# Calculated mean nearest-neighbour distance and density for crystals of space group I4mm

This table holds mean nearest-neighbour distance and density of 10 crystals of space group I4mm. Each value is a PBEsol result from the unnamed code.

| crystal | mean nearest-neighbour distance (Å) | density (g/cm³) |
|---|---|---|
| Na2SiI5Br | 2.73 | 3.8 |
| K2SiI5Br | 2.86 | 4.1 |
| Rb2SiI5Br | 2.88 | 4.5 |
| Cs2InAgBr5Cl | 2.88 | 4.8 |
| SnPb2SeS2 | 2.89 | 7.2 |
| ZrHf3Si4Se2S2 | 2.61 | 7.8 |
| SrAuGe3 | 2.72 | 7.9 |
| BaSrOsO4 | 2.15 | 8.0 |
| WMo3Si4Ge4 | 2.61 | 8.6 |
| In4Bi3Sb | 3.07 | 8.7 |

In4Bi3Sb has the largest mean nearest-neighbour distance in the table, 3.07 Å. BaSrOsO4 has the smallest, 2.15 Å. Sorting by mean nearest-neighbour distance does not bring out any clear order in density. Na2SiI5Br 2.73 Å, K2SiI5Br 2.86 Å, Rb2SiI5Br 2.88 Å. Down the group, the mean nearest-neighbour distance rises at each step. Similar mean nearest-neighbour distance does not mean similar density. For Rb2SiI5Br and SnPb2SeS2, the mean nearest-neighbour distance is 2.88 Å and 2.89 Å, the density 4.5 g/cm³ and 7.2 g/cm³.